The table below lists the minimum direct gaps of 7 crystals of three elements, calculated at the PBE0@PBE level with GPAW 26.7.0. Relaxed structures from PBE+D3(BJ) served as the starting point for these calculations. The mean atomic mass is derived from the formula, not from the calculations.

```
crystal   structure  minimum direct gap (eV)  mean atomic mass (u)
AlB3P4         Imm2                      1.8                  22.9
HfSnCl8          P2                      4.5                  58.1
GaInS2          R3m                      2.3                  62.2
HfNCl          Pmmn                      4.0                  76.0
InSeBr         Pnma                      2.6                  91.2
Zr2HfSe6        R-3                      2.4                  92.8
Ta3SeI7      P6_3mc                      1.9                 137.3
```

For this set of crystals, knowing the mean atomic mass gives little guide to the minimum direct gap. For minimum direct gap, the extremes are HfSnCl8 at 4.5 eV and AlB3P4 at 1.8 eV, the former being the largest and the latter the smallest in the table.